Crystals that contain copper, calculated minimum optical phonon frequency, mean nearest-neighbour distance and shear modulus

This table holds calculated minimum optical phonon frequency, mean nearest-neighbour distance and shear modulus for 11 crystals that contain copper. The method was EAM, and the program was LAMMPS.

\begin{tabular}{lrrr}
\hline
crystal & min. optical phonon at Γ (cm⁻¹) & mean nearest-neighbour distance (Å) & shear modulus (GPa) \\
\hline
Fe6NiCu (P4/mmm) & 105.5 & 2.482 & 64.68 \\
Co7Cu (Cmm2) & 128.2 & 2.501 & 65.85 \\
Co2Cu3 (Immm) & 94.9 & 2.504 & 57.34 \\
CoCu3Pt3 (Imm2) & 39.9 & 2.506 & 46.09 \\
Co2NiCu2 (R3m) & 72.5 & 2.506 & 63.51 \\
Al2Co3Ni2Cu3 (Pm) & 62.6 & 2.514 & 41.76 \\
NiCuPt (P3m1) & 75.3 & 2.526 & 51.23 \\
Fe2CoCu3Pt2 (Pmm2) & 92.9 & 2.528 & 45.60 \\
Cu7Pd (Pmm2) & 55.9 & 2.550 & 33.92 \\
CoCu2Ag (P-6m2) & 51.3 & 2.566 & 30.89 \\
Cu5Ag (P4/mmm) & 67.3 & 2.572 & 28.56 \\
\hline
\end{tabular}

Of all entries, Cu5Ag shows the largest mean nearest-neighbour distance, 2.572 Å. At the other end is Fe6NiCu, with 2.482 Å. A larger mean nearest-neighbour distance usually goes with a lower shear modulus in this table. Compare Co7Cu and Fe6NiCu. Co7Cu has the larger mean nearest-neighbour distance, 2.501 Å against 2.482 Å. Its shear modulus, 65.85 GPa, is still higher than the 64.68 GPa of Fe6NiCu.